The minimum direct gap and ionisation energy tabulated here were calculated for 9 films that contain selenium. The calculations used revTPSS and were run in VASP 6.6.1. The crystal structures were relaxed beforehand with PBEsol, a different method from the one used for the values here.

| crystal | crystal structure | film | minimum direct gap (eV) | ionisation energy (eV) |
|---|---|---|---|---|
| MgHgTeSe(11-20) | P3m1 | 4.4 Å | 2.264 | 5.855 |
| Zn2SeS(110) | – | 8 Å, S at the surface | 2.172 | 5.853 |
| ZnSe(110) | – | 8 Å, Se at the surface | 2.171 | 5.742 |
| Cd3Te2Se(10-10) | – | 12 Å, Se at the surface | 1.393 | 5.532 |
| Zn2SeO(110) | – | 8 Å, O at the surface | 0.681 | 5.375 |
| Hg5Te3Se2(110) | – | 12 Å, Se at the surface | 0.327 | 5.080 |
| Sn2TeSe(11-20) | R-3m | 4.3 Å | 1.220 | 4.785 |
| GeSn2Te2Se(11-20) | P3m1 | 6.4 Å | 0.594 | 4.484 |
| Pb5SeS4(010) | Immm | 5.9 Å | 1.526 | 4.308 |

The highest ionisation energy in the table belongs to MgHgTeSe(11-20) (5.855 eV). The lowest ionisation energy belongs to Pb5SeS4(010) (4.308 eV). Crystals with a larger minimum direct gap tend, on the whole, to have a higher ionisation energy as well. Pb5SeS4(010) and Zn2SeO(110) illustrate an exception: the minimum direct gap of Pb5SeS4(010) (1.526 eV) is larger than that of Zn2SeO(110) (0.681 eV), but the ionisation energy of Pb5SeS4(010) (4.308 eV) is lower than that of Zn2SeO(110) (5.375 eV). The 3 crystals that contain zinc have a mean ionisation energy of 5.657 eV, against 5.007 eV for the rest.